Calculated minimum direct gap, mean nearest-neighbour distance and density are given for 14 crystals that contain phosphorus, using LDA as implemented in GPAW. Unlike the other columns, the mean atomic mass comes from the formula alone.

\begin{tabular}{lrrrr}
\hline
crystal & mean atomic mass (u) & minimum direct gap (eV) & mean nearest-neighbour distance (Å) & density (g/cm³) \\
\hline
AlBPN (P3m1) & 20.7 & 1.38 & 1.75 & 3.064 \\
GaB2As2P (P3m1) & 45.4 & 1.26 & 2.06 & 4.877 \\
BPSe4 (I-4) & 59.6 & 1.37 & 2.07 & 4.620 \\
Al2BP3 (P3m1) & 26.3 & 1.29 & 2.15 & 2.549 \\
Al2BP3 (I-4m2) & 26.3 & 0.85 & 2.19 & 2.576 \\
GaP (P6\_3/mmc) & 50.3 & 0.65 & 2.25 & 3.551 \\
AlGa3P4 (I-42m) & 45.0 & 1.50 & 2.35 & 3.722 \\
GaAlP2 (I-42d) & 39.7 & 1.46 & 2.35 & 3.279 \\
AlGa2As2P (I-4m2) & 57.9 & 1.29 & 2.40 & 4.456 \\
GaInAsP (Pmm2) & 72.6 & 0.31 & 2.44 & 5.148 \\
AlInAsP (P3m1) & 61.9 & 0.85 & 2.45 & 4.394 \\
LuZnAgP2 (P3m1) & 82.0 & 0.71 & 2.50 & 7.759 \\
Mg2PCl (P-6m2) & 28.8 & 1.07 & 2.56 & 2.198 \\
LiMgP (half-Heusler) & 20.7 & 2.53 & 2.56 & 1.999 \\
\hline
\end{tabular}

No clear relation between mean nearest-neighbour distance and mean atomic mass is apparent in this table.